For 7 crystals that contain titanium, the density, minimum optical phonon frequency and maximum zone-centre phonon frequency without LO shift were computed at the RPBE level with the unnamed plane-wave code. The table gives the results.

| crystal | density (g/cm³) | min. optical phonon at Γ (cm⁻¹) | max. phonon at Γ, no LO shift (cm⁻¹) |
|---|---|---|---|
| BaCaHfTiO6 (F-43m) | 6.06 | -146 | 782 |
| BaHfTiSnO6 (F-43m) | 6.91 | -137 | 758 |
| TiAlIr2 (P4/mmm) | 12.90 | 88 | 309 |
| TiAlRh2 (P4/mmm) | 7.98 | 103 | 293 |
| TiAlCu2 (P4/mmm) | 5.80 | 118 | 312 |
| BaTiO3 (R3m) | 5.53 | 137 | 567 |
| ZrTiH2 (Pmmm) | 4.96 | 160 | 1320 |

Crystals with a higher density mostly have a lower maximum zone-centre phonon frequency without LO shift. BaCaHfTiO6 and BaTiO3 go against this tendency. BaCaHfTiO6 has the higher density (6.06 g/cm³ against 5.53 g/cm³), yet its maximum zone-centre phonon frequency without LO shift, 782 cm⁻¹, is higher than that of BaTiO3, 567 cm⁻¹.

Negative entries in the phonon table stand for imaginary frequencies. Where they appear, the structure is not stable in this form.